For 17 crystals of space group P-31m, lattice parameters a were calculated with VASP at the PBE+U level, and the results are collected below. Unlike the other columns, the mean atomic mass comes from the formula and not from the calculations.

```
crystal      a (Å)  mean atomic mass (u)
Na3LiMn2O6   5.102                 23.48
Na5V2O6      5.567                 24.06
K2Fe2Si2O7   5.188                 27.54
Na2Mn2Ge2O7  5.324                 31.78
K2Ni4O7      5.154                 32.69
LiFe2IO6     5.072                 34.15
Rb2Fe2Si2O7  5.272                 34.68
K2Mn2Sn2O7   5.624                 41.34
Rb2Mn2Ge2O7  5.470                 41.39
Cs2Fe2Si2O7  5.477                 41.97
Na2Mn2Ag3O6  5.633                 44.27
Rb2V2In2O7   5.505                 47.27
Cs2Mn2Ge2O7  5.597                 48.69
Cs2Cr2In2O7  5.556                 54.73
Cs2Mn2In2O7  5.624                 55.18
Cr2Ag5O6     5.580                 56.87
Mn2Ag5O6     5.626                 57.32
```

With some exceptions, the crystals whose mean atomic mass is higher also show a larger lattice parameter a. For Rb2Fe2Si2O7 and Na5V2O6, things go the other way: Rb2Fe2Si2O7 leads in mean atomic mass with 34.68 u against 24.06 u, but its lattice parameter a is smaller, at 5.272 Å compared with 5.567 Å. The 4 crystals that contain iron have a mean lattice parameter a of 5.252 Å, and the others one of 5.489 Å. These calculations leave open whether all the crystals can be made, and some are known only on paper.